The table below lists the ionisation energy and band gap of 12 films with (110) faces, all calculated with PBE in CP2K 2026.2.

| crystal | crystal structure | film | ionisation energy (eV) | band gap (eV) |
|---|---|---|---|---|
| InAs(110) | – | 13 Å, As at the surface | 4.7 | 0.500 |
| LaH3(110) | Fm-3m | 11.8 Å | 3.0 | 0.792 |
| Ge(110) | diamond | 6.0 Å, H-capped | 4.7 | 1.047 |
| Mg2ZnCdO4(110) | P4mm | 8.9 Å | 4.9 | 1.051 |
| PbS(110) | rock salt | 12.7 Å | 4.5 | 1.141 |
| LiCuCl2(110) | – | 7 Å, Cu at the surface | 5.3 | 1.228 |
| Al5B2N7(110) | – | 11 Å, B at the surface | 6.7 | 1.277 |
| LiInTe2(110) | I-42d | 13.8 Å | 5.2 | 1.583 |
| TiO2(110) | P4_2/mnm | 16.2 Å | 7.4 | 1.584 |
| SnSiO4(110) | I4_1/amd | 9.3 Å | 7.8 | 1.728 |
| GeSiC2(110) | I-42d | 7.9 Å, H-capped | 4.8 | 2.317 |
| SiS2(110) | – | 14 Å, S at the surface | 6.8 | 2.479 |

The band gap is largest for SiS2(110) and smallest for InAs(110), with values of 2.479 eV and 0.500 eV respectively. Taken as a whole, the entries with a higher ionisation energy also show a larger band gap in most cases. A case that does not fit is the comparison of Al5B2N7(110) (ionisation energy 6.7 eV, band gap 1.277 eV) with GeSiC2(110) (ionisation energy 4.8 eV, band gap 2.317 eV), where the higher ionisation energy is accompanied by a smaller band gap. A second departure is seen for SnSiO4(110) relative to SiS2(110): the ionisation energy of SnSiO4(110) is higher, 7.8 eV versus 6.8 eV, whereas its band gap is smaller, 1.728 eV versus 2.479 eV. With ionisation energies of 6.7 eV and 6.8 eV, Al5B2N7(110) and SiS2(110) are nearly alike in this respect, but their band gaps, 1.277 eV and 2.479 eV, are clearly apart.